This page gives calculated effective electron mass and band gap for 9 crystals that contain tin. The calculations were done in VASP at the mBJ level. All geometries were relaxed with LDA beforehand. The mean atomic mass column is taken from the formula rather than from the calculations.

| crystal | electron mass (mₑ) | mean atomic mass (u) | band gap (eV) |
|---|---|---|---|
| TiSi8SnC10 (Pm) | 0.567 | 26 | 1.89 |
| Hf3GeSn4N8 (Pm) | 0.509 | 75 | 1.66 |
| HfGe3Sn4N8 (Pm) | 0.470 | 61 | 1.25 |
| SnSiO3 (Amm2) | 0.459 | 39 | 2.09 |
| GeSnO3 (Amm2) | 0.396 | 48 | 2.64 |
| ZrSnPb2O6 (P4mm) | 0.395 | 72 | 3.47 |
| ZrSnPb2O6 (R3m) | 0.394 | 72 | 4.04 |
| SrCaSn2O6 (I-42m) | 0.365 | 46 | 3.87 |
| GeSn2N4 (P2_1/m) | 0.217 | 52 | 1.93 |

There is a rough trend that the effective electron mass is smaller where the band gap is larger. ZrSnPb2O6 (P4mm) and GeSn2N4 do not follow this. The band gap of ZrSnPb2O6 (P4mm) is larger (3.47 eV versus 1.93 eV), but its effective electron mass of 0.395 mₑ is larger than the 0.217 mₑ of GeSn2N4. The effective electron mass ranges from 0.217 mₑ for GeSn2N4 up to 0.567 mₑ for TiSi8SnC10.